### Films that contain germanium, calculated work function and mean nearest-neighbour distance

GPAW 26.7.0 calculations with PBE gave the work function and mean nearest-neighbour distance of the 11 films that contain germanium set out in the table.

```
crystal         crystal structure    film  work function (eV)  mean nearest-neighbour distance (Å)
SrAlGe(11-20)               P-6m2   8.7 Å                3.73                               2.7927
LaPt2SiGe(100)             P4/nmm   6.5 Å                3.96                               2.6058
LaIrGe3(100)                 I4mm   8.9 Å                4.10                               2.6001
AlGeAsSe(110)              P4/mmm  16.4 Å                4.11                               2.6185
ScVGe2(100)                Pmn2_1   3.7 Å                4.14                               2.5852
WMoSi2Ge2(110)               P4mm   7.0 Å                4.31                               2.5637
TiNbGe4(110)                 F222   6.6 Å                4.34                               2.5600
PdGe(010)                    Pnma   5.4 Å                4.43                               2.4908
Si3Ge3SnC(010)                 Cm   9.5 Å                4.54                               2.1952
SiGe2C3(010)                   Cm   4.8 Å                4.65                               1.7073
Si2GeSnC2(100)              I-4m2   5.3 Å                4.91                               2.0328
```

By and large, the work function falls as the mean nearest-neighbour distance rises. Crystals whose mean nearest-neighbour distance is larger tend to have a work function that is smaller. Compare AlGeAsSe(110) and LaPt2SiGe(100). Although AlGeAsSe(110) has the larger mean nearest-neighbour distance (2.6185 Å, with 2.6058 Å for LaPt2SiGe(100)), its work function is larger, at 4.11 eV against 3.96 eV. Of the crystals listed, 3 contain carbon. Their mean work function is 4.70 eV, whilst the others come to 4.14 eV.